# Crystals that contain sodium and their calculated band gap and elastic constant C44

The table summarizes the band gap and elastic constant C44 computed for 12 crystals that contain sodium, using the PBEsol method as implemented in the unnamed code.

| crystal | structure | band gap (eV) | C44 (GPa) |
|---|---|---|---|
| NaZnP | P4/nmm | 0.9 | 26.3 |
| NaScNCl | R3m | 3.4 | 30.4 |
| NaIn2 | P6/mmm | 0.0 | 8.8 |
| NaAgTe | P4/nmm | 0.4 | 11.2 |
| NaMnP | P4/nmm | 0.0 | 34.4 |
| NaMgP | P4/nmm | 1.6 | 16.7 |
| Na3P | ReO3 type | 0.3 | 2.5 |
| NaMgBi | P4/nmm | 0.1 | 10.5 |
| ThNa2F6 | P-62m | 6.7 | 23.2 |
| NaZnGe | P4/nmm | 0.0 | 22.6 |
| NaNi2 | cubic Laves | 0.0 | 62.3 |
| NaCuSi | P6_3/mmc | 0.0 | 20.4 |

Within this table, the elastic constant C44 shows no systematic dependence on the band gap.

Calculated with PBEsol, band gaps typically fall below the measured values.